The gap between filled and empty levels, outward shift of the neighbours and maximum shift of a host atom of 9 point defects in crystals that contain strontium have been calculated with PBE, using VASP 6.6.1. The results are collected in the following table.

| crystal | crystal structure | defect | gap between filled and empty levels (eV) | mean outward shift of neighbours (Å) | max. shift of a host atom (Å) |
|---|---|---|---|---|---|
| Sr2SnS4 | Ama2 | S-on-Sn antisite, cell of 28 atoms | 1.325 | −0.11 | 0.54 |
| SrTiO3 | cubic perovskite | Sr-on-Ti antisite, cell of 35 atoms | 0.000 | 0.24 | 0.46 |
| Ba2SrTi3O9 | Pmm2 | Ti vacancy (site 2 of 2), cell of 29 atoms | 0.000 | 0.18 | 0.30 |
| BaSrSb4O12 | P2/m | O vacancy (site 3 of 4), cell of 35 atoms | 1.559 | −0.02 | 0.22 |
| BaSrHf2O6 | P4/mmm | O vacancy (site 1 of 2), cell of 29 atoms | 0.757 | 0.01 | 0.20 |
| Sr3P2O8 | R-3m | Sr vacancy (6-fold site), cell of 51 atoms | 0.025 | 0.08 | 0.11 |
| SrHfMoO6 | F-43m | Sr vacancy, cell of 35 atoms | 0.000 | 0.09 | 0.11 |
| Sr2FeH6 | Fm-3m | H vacancy, cell of 35 atoms | 0.740 | 0.04 | 0.06 |
| Sr2SeS | P4/nmm | Se vacancy (site 2 of 2), cell of 31 atoms | 0.000 | 0.00 | 0.02 |

A tendency is seen for the gap between filled and empty levels to fall as the outward shift of the neighbours rises: a larger outward shift of the neighbours mostly goes with a smaller gap between filled and empty levels. This tendency is not followed by the Sr vacancy in Sr3P2O8 and the Se vacancy in Sr2SeS. Although the Sr vacancy in Sr3P2O8 has the larger outward shift of the neighbours (0.08 Å, compared with 0.00 Å for the Se vacancy in Sr2SeS), its gap between filled and empty levels of 0.025 eV is larger than the 0.000 eV of the Se vacancy in Sr2SeS.